Exercise: effective hole mass and maximum zone-centre phonon frequency without LO shift for a set of crystals that contain silicon

In the table, 10 crystals that contain silicon appear with their effective hole mass and maximum zone-centre phonon frequency without LO shift. Each value was calculated with LDA in SIESTA.

| crystal | structure | hole mass (mₑ) | max. phonon at Γ, no LO shift (cm⁻¹) |
|---|---|---|---|
| SnSiO4 | Cmmm | 1.4 | 844.3 |
| SiS2 | CdI2 type | 0.6 | 577.5 |
| SiPN3 | Amm2 | 0.7 | 1144.0 |
| Si7Ge | P-4m2 | 0.2 | 511.1 |
| VCoSi | half-Heusler | 0.6 | 383.8 |
| SiC | P-6m2 | 0.7 | 1032.1 |
| SiCO4 | P321 | 1.5 | 1395.9 |
| ZrSiC2 | P6_3mc | 0.2 | 820.0 |
| SiC | wurtzite | 0.8 | 851.4 |
| AlSiPS | P3m1 | 0.4 | 536.8 |

With a maximum zone-centre phonon frequency without LO shift of 844.3 cm⁻¹, SnSiO4 was close to SiC (wurtzite) at 851.4 cm⁻¹. Their effective hole masses, however, were clearly apart, at 1.4 mₑ and 0.8 mₑ. The table showed a tendency for the effective hole mass to be larger in crystals whose maximum zone-centre phonon frequency without LO shift was higher. One exception was ZrSiC2. Its maximum zone-centre phonon frequency without LO shift of 820.0 cm⁻¹ was higher than the 383.8 cm⁻¹ of VCoSi, but its effective hole mass of 0.2 mₑ was smaller than the 0.6 mₑ of VCoSi.